Crystals that contain gold: calculated densities of states near the Fermi level

Using FLEUR at the LDA level, I obtained the densities of states near the Fermi level for 14 crystals that contain gold, as tabulated below. The structures used here had been relaxed beforehand with PBE, a different method. The mean atomic mass in the table is not a result of the calculations but follows directly from each formula.

```
crystal,structure,DOS within 0.2 eV of the Fermi level (states/eV per atom),mean atomic mass (u)
Lu6CdAu,Pm-3,1.38,169.90
ScGaAu,P6_3mc,0.70,103.88
CrAu4,I4/m,0.56,167.98
AuSn2Pb2,Aea2,0.50,169.76
CuAuSn8,C222,0.45,121.02
Au3Bi,Pmmn,0.45,199.97
MgAu4Sn,F-43m,0.39,155.15
InAgAu3Bi,P-6m2,0.36,170.43
InAgAu2Sn,P3m1,0.36,147.07
AuPtSi2,P2_1/m,0.31,112.06
Na2Au,I4/mcm,0.31,80.98
LaAl3Au,I4mm,0.27,83.37
LiAu,CsCl type,0.24,101.95
Li2AuP,P6_3/mmc,0.08,60.46
```

At the upper end of the density of states near the Fermi level values lies Lu6CdAu with 1.38 states/eV per atom. At the lower end lies Li2AuP with 0.08 states/eV per atom. A higher density of states near the Fermi level mostly goes along with a higher mean atomic mass in this set. Compare ScGaAu and InAgAu3Bi. The density of states near the Fermi level of ScGaAu is higher (0.70 states/eV per atom against 0.36 states/eV per atom), but its mean atomic mass is lower (103.88 u against 170.43 u), contrary to the tendency.